Here we collect 11 crystals that contain aluminium and their density of states near the Fermi level and mean nearest-neighbour distance. Every value was calculated with r2SCAN+SOC, using the unnamed plane-wave code.

```
crystal              DOS within 0.2 eV of the Fermi level (states/eV per atom)  mean nearest-neighbour distance (Å)
Al3Ir (P6_3/mmc)                                                          0.21                               2.5087
AlAg (P2_13)                                                              0.23                               2.6450
AlCu (CsCl type)                                                          0.29                               2.5601
Hf2AlSi2 (Immm)                                                           0.38                               2.5534
Ti2AlN (P6_3/mmc)                                                         0.45                               2.2631
AlIn2Sb3 (P-3m1)                                                          0.55                               2.9461
Nb2AlC (R-3m)                                                             0.56                               2.3611
LaAl2 (cubic Laves)                                                       0.58                               3.0401
V2AlC (R-3m)                                                              0.86                               2.1975
AlRu2W (Heusler)                                                          0.98                               2.6368
Ti2AlW (P4_2/mmc)                                                         1.32                               2.5547
```

The mean nearest-neighbour distance and the density of states near the Fermi level show no obvious trend against each other in this set. For Hf2AlSi2 and Ti2AlW the mean nearest-neighbour distance is nearly the same (2.5534 Å vs. 2.5547 Å), but the density of states near the Fermi level differs noticeably (0.38 states/eV per atom vs. 1.32 states/eV per atom). Ti2AlW comes out with the highest density of states near the Fermi level, at 1.32 states/eV per atom, while Al3Ir has the lowest density of states near the Fermi level, at 0.21 states/eV per atom.